Here we compare 6 films that contain lithium by their electron affinity, band gap and ionisation energy. The values are not measured but calculated, with MS2 in GPAW. All structures had first been relaxed with r2SCAN, and the calculations were then done on them.

```json
[
  {"crystal": "Li2O(111)", "crystal structure": "antifluorite", "film": "10.5 Å", "electron affinity (eV)": 0.8, "band gap (eV)": 3.10, "ionisation energy (eV)": 3.946},
  {"crystal": "Li2Se(110)", "crystal structure": "antifluorite", "film": "4.3 Å", "electron affinity (eV)": 1.7, "band gap (eV)": 3.64, "ionisation energy (eV)": 5.360},
  {"crystal": "Li4PH(001)", "crystal structure": "I4_1/a", "film": "6.0 Å", "electron affinity (eV)": 1.6, "band gap (eV)": 1.89, "ionisation energy (eV)": 3.449},
  {"crystal": "LiCl(110)", "crystal structure": "rock salt", "film": "7.2 Å", "electron affinity (eV)": 1.4, "band gap (eV)": 5.68, "ionisation energy (eV)": 7.042},
  {"crystal": "Ba2Li2CS(11-20)", "crystal structure": "P-6m2", "film": "8.3 Å", "electron affinity (eV)": 2.0, "band gap (eV)": 0.28, "ionisation energy (eV)": 2.293},
  {"crystal": "LiGaSe2(110)", "crystal structure": "I-42d", "film": "10.4 Å", "electron affinity (eV)": 3.4, "band gap (eV)": 2.83, "ionisation energy (eV)": 6.245}
]
```

The highest ionisation energy in the table belongs to LiCl(110), at 7.042 eV, and the lowest to Ba2Li2CS(11-20), at 2.293 eV. By and large, band gap and ionisation energy rise together in this table, with a larger band gap usually meaning a higher ionisation energy. Not every pair fits, however. For Li2O(111) and LiGaSe2(110) the band gap is 3.10 eV and 2.83 eV, and the ionisation energy is 3.946 eV and 6.245 eV, so the larger band gap here goes with the lower ionisation energy.